**Comparing mean nearest-neighbour distance and density across crystals of two elements**

The table below lists the mean nearest-neighbour distance and density of 9 crystals of two elements, all calculated with AM05 in SIESTA 5.4.2.

| crystal | structure | mean nearest-neighbour distance (Å) | density (g/cm³) |
|---|---|---|---|
| NaAg | CsCl type | 3.049 | 4.978 |
| BaGe | Cmcm | 3.032 | 5.403 |
| Cs2O | R-3m | 2.823 | 4.368 |
| ZnTe | P6_3mc | 2.633 | 5.693 |
| AlRu | CsCl type | 2.576 | 8.083 |
| MnSe | zinc blende | 2.540 | 4.409 |
| WS2 | P2_1/c | 2.355 | 8.217 |
| SnO2 | Pbcn | 2.064 | 6.798 |
| MgF2 | rutile | 2.017 | 3.026 |

The mean nearest-neighbour distance ranges from 2.017 Å for MgF2 up to 3.049 Å for NaAg. The mean nearest-neighbour distance and the density do not seem to be connected in any clear way here. Although AlRu and MnSe are very close in mean nearest-neighbour distance, at 2.576 Å and 2.540 Å, their densities of 8.083 g/cm³ and 4.409 g/cm³ are far apart.